## Values of Poisson's ratio, Young's modulus and volume per atom for crystals that contain potassium

This table covers 8 crystals that contain potassium. For each crystal it gives Poisson's ratio, Young's modulus and volume per atom, as calculated with PBEsol in VASP.

```
crystal            structure  Poisson's ratio  Young's modulus (GPa)  volume per atom (Å³)
KNiF3       cubic perovskite           0.2912                  108.4                  12.8
K2AgAs                  Cmcm           0.2789                   30.4                  29.0
K3LiBr4                Pm-3m           0.2770                   22.9                  32.3
K3NaBr4                Pm-3m           0.2768                   22.2                  33.3
Cs3KCl4                Pm-3m           0.2985                   18.5                  39.1
K2SnF6                 Fm-3m           0.3239                   18.0                  16.9
RbK3Na4Te4             P-43m           0.3528                   14.7                  39.1
Rb3KI4                 Pm-3m           0.2931                   14.1                  47.4
```

Where the volume per atom is larger, the Young's modulus is usually lower. Compare K3LiBr4 with K2SnF6. The volume per atom of K3LiBr4 is larger: 32.3 Å³ against 16.9 Å³. The Young's modulus of K3LiBr4 is higher: 22.9 GPa against 18.0 GPa. The volume per atom is largest for Rb3KI4 (47.4 Å³). It is smallest for KNiF3 (12.8 Å³).